This entry collects phonon-limited hole mobility at 300 K and volume per atom of 7 crystals of three elements. We calculated everything with r2SCAN+D3(BJ), using VASP. Mobilities combine HSE06 bands (VASP) with GGA electron–phonon couplings (Quantum ESPRESSO).

```
crystal        hole mobility at 300 K (cm²/(V s))  volume per atom (Å³)
AlH2N (P3m1)                                 25.3                  9.49
GaH2N (P3m1)                                 15.7                 10.16
WTeS (R3m)                                  167.9                 21.38
Ga2SeS (R3m)                                 79.4                 23.06
Al2SeS (R3m)                                 37.7                 23.21
In2SeS (R3m)                                 90.8                 27.90
In2TeSe (R3m)                               244.9                 32.63
```

There is a general tendency for a larger volume per atom to come with a higher phonon-limited hole mobility at 300 K. Al2SeS and WTeS don't fit this. The volume per atom of Al2SeS is larger (23.21 Å³ vs. 21.38 Å³), but its phonon-limited hole mobility at 300 K of 37.7 cm²/(V s) is lower than the 167.9 cm²/(V s) of WTeS. The phonon-limited hole mobility at 300 K climbs steadily down the group: Al2SeS 37.7 cm²/(V s), Ga2SeS 79.4 cm²/(V s), In2SeS 90.8 cm²/(V s).